We consider 9 point defects in crystals that contain oxygen. Their maximum gap near the Fermi level and maximum atomic spin moment, given in the table, are results of HSE06 calculations carried out in VASP. The structures on which these results rest had been relaxed with r2SCAN beforehand.

| crystal | crystal structure | defect | max. gap near the Fermi level (eV) | max. spin moment of an atom (μB) |
|---|---|---|---|---|
| Y2O3 | P-3m1 | Ba-doped, cell of 45 atoms | 5.377 | 0.3 |
| SiO2 | P3_221 | 8.33% Li | 4.745 | 0.7 |
| Li6PBrO5 | F-43m | Br vacancy, cell of 51 atoms | 4.414 | 0.0 |
| ZrO2 | P4_2/nmc | 12.5% Ag | 3.427 | 0.3 |
| In2O3 | R-3c | 6.25% Li | 2.207 | 0.2 |
| GaInO3 | P6_3/mmc | Hg-doped, cell of 40 atoms | 1.743 | 0.2 |
| Li3BiO4 | P2/c | 4.17% F | 1.407 | 0.2 |
| HfSn3O8 | Cmmm | Sn vacancy (site 1 of 2), cell of 23 atoms | 1.233 | 0.9 |
| WO3 | P6/mmm | 16.7% Pt | 0.851 | 0.6 |

The largest maximum gap near the Fermi level in the table belongs to Ba-doped Y2O3 (5.377 eV), the smallest to WO3 with 16.7% Pt (0.851 eV). For these crystals, knowing the maximum atomic spin moment tells us little about the maximum gap near the Fermi level.